### Point defects in crystals that contain copper: calculated distance to the site's neighbours and change in volume per atom

We calculated the distance to the site's neighbours and change in volume per atom of 11 point defects in crystals that contain copper with HSE06, using the unnamed plane-wave code, and collect the results in the table below.

| crystal | crystal structure | defect | mean distance to neighbours (Å) | change in volume (%) |
|---|---|---|---|---|
| Cu2ZnSnS4 | I-4 | Si-doped, cell of 40 atoms | 2.1584 | -1.897 |
| GaCuO2 | Pna2_1 | 25% Al | 1.7669 | -1.758 |
| Cu2GeSe3 | Imm2 | Si-doped, cell of 30 atoms | 2.3251 | -0.715 |
| CuInS2 | I-42d | 25% Pt | 2.3870 | 0.347 |
| BaCu6As2 | P4/mmm | 25% Ge | 2.4407 | 0.379 |
| CuPd2Sn | Pmmm | 6.25% Au | 2.8485 | 0.682 |
| Ca2CuO3 | Immm | F-doped, cell of 30 atoms | 2.0542 | 1.354 |
| Cu3AsSe4 | I-42m | 6.67% Cd | 2.6574 | 2.130 |
| BaScCuSe3 | Cmcm | 25% Pb | 2.8120 | 5.234 |
| Cu3Pd | Cu3Au type | 16.7% Au | 2.6794 | 5.973 |
| Al2Cu | I4/mcm | 25% Nb | 2.6990 | 6.993 |

In general, the change in volume per atom increases with the distance to the site's neighbours, so that a larger distance to the site's neighbours mostly goes along with a larger change in volume per atom. This trend is not without exceptions. CuInS2 with 25% Pt has a larger distance to the site's neighbours than F-doped Ca2CuO3 (2.3870 Å against 2.0542 Å), yet its change in volume per atom is smaller (0.347 % against 1.354 %).